Results for crystals of space group P2 that contain bismuth (lattice parameter b and lattice parameter c)

The table lists 7 crystals of space group P2 that contain bismuth with their lattice parameter b and lattice parameter c. Every value comes from my PET-OMat-S calculations in UPET 0.3.1.

```
crystal         b (Å)   c (Å)
AuPdSn6Bi2     6.6600  6.8007
NiAuSn6Bi2     6.5793  6.7478
SnBiSbTe4      9.2644  7.6304
AgAuSn6Bi2     6.6867  6.9182
CrMoBi4        6.9165  9.6418
GeSnBi2Sb2Te8  9.2527  7.5166
GeBiSbTe4      9.2493  7.4013
```

The lattice parameter b ranges from 6.5793 Å for NiAuSn6Bi2 up to 9.2644 Å for SnBiSbTe4. There is a loose tendency for crystals with a larger lattice parameter c to have a larger lattice parameter b too. I'd point out CrMoBi4 and GeSnBi2Sb2Te8 as a counterexample. CrMoBi4 has a lattice parameter c of 9.6418 Å and GeSnBi2Sb2Te8 one of 7.5166 Å, while their lattice parameters b are 6.9165 Å and 9.2527 Å, so the lattice parameter b of CrMoBi4 is smaller. Among the 3 crystals that contain tellurium, the mean lattice parameter b is 9.2555 Å, compared with 6.7106 Å for the remaining ones.